## Computed band gap and effective hole mass for a set of crystals that contain germanium

Listed below are the band gap and effective hole mass of 8 crystals that contain germanium, as obtained from calculations at the MS2 level with GPAW 26.7.0. The crystal structures used in these calculations had previously been relaxed with PBEsol.

```json
[
  {"crystal": "Si6Ge5Sn (P3m1)", "band gap (eV)": 0.4, "hole mass (mₑ)": 0.21},
  {"crystal": "HfNiGe (half-Heusler)", "band gap (eV)": 0.6, "hole mass (mₑ)": 0.53},
  {"crystal": "HfSiGeSnO8 (I-4m2)", "band gap (eV)": 2.7, "hole mass (mₑ)": 2.28},
  {"crystal": "GeTeO4 (Cmmm)", "band gap (eV)": 0.5, "hole mass (mₑ)": 0.54},
  {"crystal": "MgZnGe2O4 (Pm)", "band gap (eV)": 2.0, "hole mass (mₑ)": 3.90},
  {"crystal": "ZrNiGe (half-Heusler)", "band gap (eV)": 0.7, "hole mass (mₑ)": 0.58},
  {"crystal": "TiNiGe (half-Heusler)", "band gap (eV)": 0.7, "hole mass (mₑ)": 0.84},
  {"crystal": "Ge2N2O (Cmc2_1)", "band gap (eV)": 3.1, "hole mass (mₑ)": 1.41}
]
```

The data suggest a general tendency: where the effective hole mass is larger, the band gap is usually larger too. One departure from the trend concerns MgZnGe2O4 and Ge2N2O. With 3.90 mₑ against 1.41 mₑ, MgZnGe2O4 has the larger effective hole mass, but its band gap (2.0 eV) is smaller than that of Ge2N2O (3.1 eV).

MgZnGe2O4 shows the largest effective hole mass in the set, 3.90 mₑ, while the smallest effective hole mass, 0.21 mₑ, is found for Si6Ge5Sn. Crystals that contain oxygen, 4 in number, show a mean effective hole mass of 2.03 mₑ, while the others show 0.54 mₑ.